## Point defects in crystals that contain magnesium: computed outward shift of the neighbours and maximum shift of a host atom

This table lists the outward shift of the neighbours and maximum shift of a host atom of 16 point defects in crystals that contain magnesium. All values were calculated with MACE-MPA-0 in MACE.

\begin{tabular}{lrrrr}
\hline
crystal & crystal structure & defect & mean outward shift of neighbours (Å) & max. shift of a host atom (Å) \\
\hline
MgZn5Te2S4 & P3m1 & Zn vacancy (site 4 of 5), cell of 35 atoms & -0.209 & 0.295 \\
MgTe & Cmc2\_1 & Mg vacancy, +1.5\% biaxial strain in the (10-10) plane, cell of 31 atoms & -0.090 & 0.110 \\
MgAl2 & cubic Laves & Al vacancy, cell of 47 atoms & -0.076 & 0.084 \\
MgSe & wurtzite & Mg vacancy, cell of 35 atoms & -0.044 & 0.152 \\
MgCd & P3m1 & Cd vacancy (site 1 of 3), cell of 23 atoms & -0.041 & 0.103 \\
MgSnN2 & P3m1 & N vacancy (next to 1 Mg and 3 Sn), −2\% biaxial strain in the (0001) plane, cell of 35 atoms & -0.033 & 0.208 \\
Mg14HfSn & Amm2 & Mg vacancy (site 5 of 7), cell of 31 atoms & -0.020 & 0.093 \\
MgZn3O4 & R3m & Mg-on-Zn antisite (site 1 of 3), cell of 32 atoms & -0.020 & 0.035 \\
MgZn3HgS5 & R3m & Zn vacancy (site 1 of 3), cell of 29 atoms & 0.014 & 0.304 \\
Mg2ZnCdO4 & Pm & O vacancy (next to 3 Mg and 1 Zn), +0.8\% biaxial strain in the (001) plane, cell of 31 atoms & 0.023 & 0.281 \\
MgZnO2 & R-3m & Zn-on-Mg antisite, +2.4\% biaxial strain in the (0001) plane, cell of 28 atoms & 0.028 & 0.028 \\
MgSiO3 & Pnma & Mg vacancy, cell of 39 atoms & 0.066 & 0.084 \\
MgH2 & rutile & Mg vacancy, cell of 47 atoms & 0.141 & 0.178 \\
Mg3ZnO4 & Cmmm & Mg vacancy (site 2 of 2), cell of 31 atoms & 0.146 & 0.148 \\
Mg5CdO6 & C2/m & Mg vacancy (site 2 of 3), cell of 35 atoms & 0.164 & 0.231 \\
Mg2SiGeO6 & R3 & Ge vacancy, cell of 39 atoms & 0.175 & 0.340 \\
\hline
\end{tabular}

In this table, the maximum shift of a host atom and the outward shift of the neighbours show no clear relation. The Ge vacancy in Mg2SiGeO6 has the largest maximum shift of a host atom in the table, at 0.340 Å. The Zn-on-Mg antisite in MgZnO2 has the smallest maximum shift of a host atom, at 0.028 Å.